### Maximum gap near the Fermi level and defect formation energy of point defects in crystals that contain aluminium

The table below lists the maximum gap near the Fermi level and defect formation energy of 9 point defects in crystals that contain aluminium, calculated with r2SCAN in VASP.

| crystal | crystal structure | defect | max. gap near the Fermi level (eV) | defect formation energy (eV) |
|---|---|---|---|---|
| Sc2AlGaO6 | R3 | Sc vacancy (site 1 of 2), cell of 39 atoms | 4.098 | 13.31 |
| Mg3AlGaO6 | R3m | O vacancy (site 3 of 6), cell of 43 atoms | 2.075 | 6.41 |
| AlGaIn4As6 | Cm | In vacancy (site 2 of 2), cell of 35 atoms | 0.590 | 3.98 |
| AlAs | zinc blende | As-on-Al antisite, cell of 54 atoms | 0.439 | 3.93 |
| Al2O3 | R3m | Al vacancy (5-fold site), cell of 34 atoms | 4.228 | 3.91 |
| Al2In3AsP4 | Cm | P interstitial, cell of 31 atoms | 1.003 | 3.67 |
| AlGa2InP4 | Amm2 | P-on-In antisite, cell of 32 atoms | 0.909 | 2.64 |
| Sc3Al2GaN6 | R3 | Ga-on-Sc antisite, cell of 24 atoms | 3.208 | 2.32 |
| AlGa2Sb3 | Imm2 | Ga-on-Al antisite, cell of 30 atoms | 0.755 | 0.04 |

Compare the maximum gap near the Fermi level and defect formation energy columns: no clear pattern links them. Averaged over the 3 crystals that contain oxygen, the maximum gap near the Fermi level is 3.467 eV. The remaining crystals average 1.151 eV. Each defect is neutral, and any atom added or removed comes from or goes to the pure element.